### Maximum shift of a host atom, outward shift of the neighbours and defect formation energy across point defects in crystals that contain strontium

We run SevenNet-l3i5+D3(BJ) calculations in SevenNet on 11 point defects in crystals that contain strontium and collect their maximum shift of a host atom, outward shift of the neighbours and defect formation energy in the table below.

| crystal | crystal structure | defect | max. shift of a host atom (Å) | mean outward shift of neighbours (Å) | defect formation energy (eV) |
|---|---|---|---|---|---|
| BaSrTi2O6 | Imm2 | Ti vacancy, cell of 29 atoms | 0.221 | 0.144 | 14.29 |
| BaSrF4 | R-3m | Sr vacancy, cell of 23 atoms | 0.344 | 0.322 | 13.40 |
| SrF2 | fluorite | F vacancy, cell of 23 atoms | 0.060 | 0.060 | 6.60 |
| Ba3Sr2Ta2Nb2O15 | P3m1 | O vacancy (site 2 of 5), cell of 23 atoms | 0.182 | 0.073 | 6.18 |
| Sr2SnS4 | Ama2 | Sr vacancy (7-fold site), cell of 27 atoms | 1.180 | -0.004 | 6.08 |
| SrTiO3 | I4/mcm | O vacancy (4-fold site), cell of 39 atoms | 0.229 | 0.080 | 5.17 |
| SrAlGeH | P3m1 | Sr vacancy, cell of 35 atoms | 0.090 | 0.041 | 3.00 |
| SrC2 | I4/mmm | C vacancy, cell of 23 atoms | 0.604 | -0.604 | 2.98 |
| SrCaAu4O8 | I-4 | O vacancy (site 1 of 2), cell of 27 atoms | 0.174 | -0.119 | 1.83 |
| SrInSn | P6_3/mmc | Sn vacancy, cell of 35 atoms | 0.268 | -0.243 | 1.05 |
| BaSrPI | R3m | Sr-on-Ba antisite, cell of 28 atoms | 0.134 | -0.044 | 0.09 |

The defect formation energy runs from 0.09 eV for the Sr-on-Ba antisite in BaSrPI up to 14.29 eV for the Ti vacancy in BaSrTi2O6. If we compare any two crystals, the one with the higher defect formation energy most often has the larger outward shift of the neighbours as well. Compare the C vacancy in SrC2 with the Sr-on-Ba antisite in BaSrPI. With 2.98 eV against 0.09 eV, the C vacancy in SrC2 has the higher defect formation energy, yet its outward shift of the neighbours of -0.604 Å comes out smaller than the -0.044 Å we find for the Sr-on-Ba antisite in BaSrPI. For the Sr vacancy in SrAlGeH we find a defect formation energy of 3.00 eV and an outward shift of the neighbours of 0.041 Å. For the C vacancy in SrC2 the defect formation energy is about the same, 2.98 eV, but the outward shift of the neighbours is clearly different, -0.604 Å. We treat all defects as neutral, and we take their energies for atoms exchanged with the pure elements.